**Calculated effective electron mass, band gap and effective hole mass for crystals that contain lithium**

The following table gives the effective electron mass, band gap and effective hole mass for 6 crystals that contain lithium. The values are results of optB88-vdW calculations run in SIESTA 5.4.2. Structural relaxation had been performed separately, with PBE, before the values reported here were computed. Mean atomic masses are also listed. They follow from the formula of each crystal rather than from the calculations.

| crystal | structure | electron mass (mₑ) | band gap (eV) | hole mass (mₑ) | mean atomic mass (u) |
|---|---|---|---|---|---|
| NaLiTa2O6 | R3 | 0.894 | 3.27 | 2.52 | 49 |
| NaLiTaNbO6 | R3 | 1.183 | 3.13 | 2.45 | 40 |
| LiGaS2 | R3m | 0.187 | 0.63 | 0.78 | 35 |
| LiInS2 | R3m | 0.180 | 0.61 | 0.77 | 46 |
| LiGaS2 | I-42d | 0.342 | 2.82 | 0.57 | 35 |
| Li4AgBr5 | I4/mmm | 0.380 | 1.82 | 0.53 | 54 |

The largest effective electron mass in the table belongs to NaLiTaNbO6 (1.183 mₑ), whereas the smallest effective electron mass is found for LiInS2 (0.180 mₑ). In general, the band gap is larger where the effective electron mass is larger. The trend does not hold for all pairs. The effective electron mass of NaLiTaNbO6 is larger than that of NaLiTa2O6 (1.183 mₑ against 0.894 mₑ), but its band gap is smaller (3.13 eV against 3.27 eV). Separating out the 3 crystals that contain sulfur gives a mean effective electron mass of 0.236 mₑ for this subset and 0.819 mₑ for the others.